For this part of the work we calculated the mean nearest-neighbour distance and minimum direct gap of 14 crystals of space group Fm-3m, using PBEsol as implemented in GPAW 26.7.0, and the results are collected in the table below.

| crystal | mean nearest-neighbour distance (Å) | minimum direct gap (eV) |
|---|---|---|
| K2NaScF6 | 2.223 | 6.9 |
| K3GaF6 | 2.209 | 5.9 |
| Sr2ZrHfO6 | 2.230 | 3.5 |
| Rb2ScTlCl6 | 2.791 | 3.1 |
| Ba2YNbO6 | 2.208 | 3.0 |
| Rb2AgBiBr6 | 2.992 | 2.2 |
| ScInTl2F6 | 2.298 | 2.2 |
| Sr2MgMoO6 | 2.094 | 2.1 |
| K2GaTlBr6 | 2.867 | 1.9 |
| K2NiF6 | 2.026 | 1.7 |
| CsTlCl3 | 2.888 | 1.4 |
| Sr2FeH6 | 1.831 | 1.2 |
| Rb2PbCl6 | 2.767 | 1.2 |
| K3P | 3.396 | 1.0 |

Of all the entries, K2NaScF6 shows the largest minimum direct gap, namely 6.9 eV, and K3P the smallest, namely 1.0 eV. We see no clear relation between the minimum direct gap and the mean nearest-neighbour distance in this table. If we group together the 4 crystals that contain fluorine, their mean minimum direct gap comes to 4.2 eV, while the other crystals average 2.1 eV.